# A table of calculated band gaps for crystals of space group P1

Using GPAW and WC, we determined the band gaps of 10 crystals of space group P1. The table summarizes these results. Structural relaxation had been performed beforehand with r2SCAN. The mean atomic mass was not a result of the calculations but followed from the chemical formula.

```
crystal	band gap (eV)	mean atomic mass (u)
Si3GeN4O2	4.3	24
Mg4Si3GeN8	3.7	23
Sc2TaNbO8	3.1	41
Cd4Si3GeN8	1.4	45
GaAlAs2	1.0	62
Cs4Te3Se3	0.7	115
Pb2BiSb3S6O6	0.7	71
Si3Ge2SnPb2C4	0.0	68
CuInS2	0.0	61
Si3Ge2Sn2PbC4	0.0	60
```

A mean band gap of 3.1 eV was found for the 3 crystals that contain nitrogen, and one of 0.8 eV for the rest. A higher mean atomic mass was, as a rule, accompanied by a smaller band gap. The tendency did not hold for Cs4Te3Se3 compared with CuInS2: with a higher mean atomic mass (115 u against 61 u), Cs4Te3Se3 had a larger band gap, 0.7 eV against 0.0 eV.